Substitution energy, density of states near the Fermi level, change in volume per atom and distance to the site's neighbours of germanium-doped crystals

Below are 12 germanium-doped crystals. For each one, the table shows the substitution energy, density of states near the Fermi level, change in volume per atom and distance to the site's neighbours that come out of our PBEsol calculations in VASP.

```
crystal    crystal structure                      defect  substitution energy (eV)  DOS within 0.4 eV of the Fermi level (states/eV per atom)  change in volume (%)  mean distance to neighbours (Å)
Fe3Si                  Fm-3m  Ge-doped, cell of 32 atoms                       0.9                                                      0.832                 0.792                           2.4297
MgCuSi                 P-62m  Ge-doped, cell of 27 atoms                       0.0                                                      0.384                 0.724                           2.6190
WSi2                  I4/mmm  Ge-doped, cell of 27 atoms                       0.8                                                      0.136                 0.637                           2.6389
Ga3PN2                  P3m1  Ge-doped, cell of 36 atoms                       1.0                                                      0.114                 0.628                           1.9178
GaBi             zinc blende  Ge-doped, cell of 32 atoms                       0.6                                                      0.135                 0.529                           2.7833
Zr6AlSn                 Pm-3  Ge-doped, cell of 32 atoms                      -0.6                                                      1.200                -0.461                           3.0509
YAl2             cubic Laves  Ge-doped, cell of 24 atoms                      -0.3                                                      0.481                -0.506                           2.7930
SrHfSb2                 R-3m  Ge-doped, cell of 28 atoms                       0.7                                                      0.272                -1.023                           2.9518
MgNi2Sb              Heusler  Ge-doped, cell of 32 atoms                      -0.2                                                      0.462                -1.461                           2.5108
Ca2LiTl              Heusler  Ge-doped, cell of 32 atoms                      -0.4                                                      0.505                -1.753                           3.2103
LiBi                  P4/mmm  Ge-doped, cell of 32 atoms                       0.6                                                      0.335                -1.928                           3.0875
InCo3BiS2               R-3m  Ge-doped, cell of 28 atoms                      -0.5                                                      0.573                -2.408                           2.6106
```

The table shows a clear tendency. Crystals whose substitution energy is higher mostly have a density of states near the Fermi level that is lower. Not every pair follows it. Ge-doped Fe3Si has a substitution energy of 0.9 eV and Ge-doped MgCuSi one of 0.0 eV, but the density of states near the Fermi level of Ge-doped Fe3Si is 0.832 states/eV per atom, which is higher than the 0.384 states/eV per atom of Ge-doped MgCuSi. If we scan the substitution energy column, Ge-doped Ga3PN2 comes out on top and Ge-doped Zr6AlSn ends up at the bottom.

The defect energies we give are for neutral defects, with atoms exchanged with the pure elements.